# Table of maximum atomic spin moment, formation energy and mean nearest-neighbour distance for crystals that contain nitrogen

The table below lists maximum atomic spin moment, formation energy and mean nearest-neighbour distance for 8 crystals that contain nitrogen, calculated with PBEsol in the unnamed plane-wave code.

```
crystal     structure  max. spin moment of an atom (μB)  formation energy (eV/atom)  mean nearest-neighbour distance (Å)
In2Co6CN        Fm-3m                              0.73                      -0.094                                2.048
Fe2Mo2N        P4/mmm                              0.48                      -0.097                                2.057
Mn3AgN          P-4m2                              2.50                      -0.149                                2.073
NbCrN2          Fd-3m                              1.91                      -0.823                                2.085
Ti5In2CoN2     I4/mmm                              0.59                      -0.854                                2.189
Ti2Cr2MoN5        R3m                              2.10                      -1.022                                2.062
ZrHfTi2VN5       Imm2                              0.40                      -1.703                                2.130
Ho3YN4          Pm-3m                              3.86                      -1.756                                2.410
```

In most pairs of crystals, the one with the larger mean nearest-neighbour distance has the lower formation energy. An exception: NbCrN2 has a mean nearest-neighbour distance of 2.085 Å against 2.062 Å for Ti2Cr2MoN5, so the larger value, but a formation energy of -0.823 eV/atom against -1.022 eV/atom, which is higher. Mn3AgN (mean nearest-neighbour distance 2.073 Å, formation energy -0.149 eV/atom) and Ti2Cr2MoN5 (mean nearest-neighbour distance 2.062 Å, formation energy -1.022 eV/atom) match closely in mean nearest-neighbour distance but not in formation energy. Values of formation energy range from -1.756 eV/atom for Ho3YN4 to -0.094 eV/atom for In2Co6CN. The 3 crystals that contain titanium have a mean formation energy of -1.193 eV/atom. The others average -0.584 eV/atom.